The table lists band gap, density, effective hole mass and effective electron mass for 14 crystals that contain selenium, all calculated with PBEsol in VASP.

| crystal | band gap (eV) | density (g/cm³) | hole mass (mₑ) | electron mass (mₑ) |
|---|---|---|---|---|
| LiZnPTeSe3 (P1) | 1.084 | 4.326 | 0.62 | 0.82 |
| Na3VSe4 (I-43m) | 0.540 | 3.792 | 0.49 | 0.62 |
| Ag3AsSe3 (R3c) | 0.415 | 6.778 | 0.34 | 0.39 |
| MgBe3Se2S2 (R3m) | 1.657 | 3.247 | 0.56 | 0.38 |
| Zn2Pb6Se5S3 (Pm) | 0.496 | 7.313 | 0.49 | 0.30 |
| Mg3SeS2 (P31m) | 3.000 | 2.526 | 0.66 | 0.23 |
| BiSbSe3 (C2) | 0.323 | 6.981 | 0.48 | 0.17 |
| Mg2CdHgSeS3 (Amm2) | 1.117 | 4.527 | 0.38 | 0.16 |
| MgZn5Se3S3 (P3m1) | 1.548 | 4.430 | 0.33 | 0.14 |
| Zn5CdSe2S4 (Cm) | 1.330 | 4.763 | 0.34 | 0.13 |
| Be2Cd3Se4S (I-4m2) | 0.957 | 5.179 | 0.27 | 0.12 |
| Cd5Se2S3 (Cm) | 0.721 | 5.189 | 0.23 | 0.08 |
| Cd2SeS (I2_12_12_1) | 0.704 | 5.271 | 0.20 | 0.08 |
| Zn2Cd4Te5Se (Pmm2) | 0.634 | 5.786 | 0.14 | 0.06 |

Mg3SeS2 has the largest effective hole mass, at 0.66 mₑ. Zn2Cd4Te5Se has the smallest, at 0.14 mₑ. There is a general tendency here for a larger effective hole mass to go with a larger effective electron mass. Against the trend, Mg3SeS2 has an effective electron mass of 0.23 mₑ, smaller than the 0.62 mₑ of Na3VSe4, even though its effective hole mass of 0.66 mₑ is larger than the 0.49 mₑ of Na3VSe4.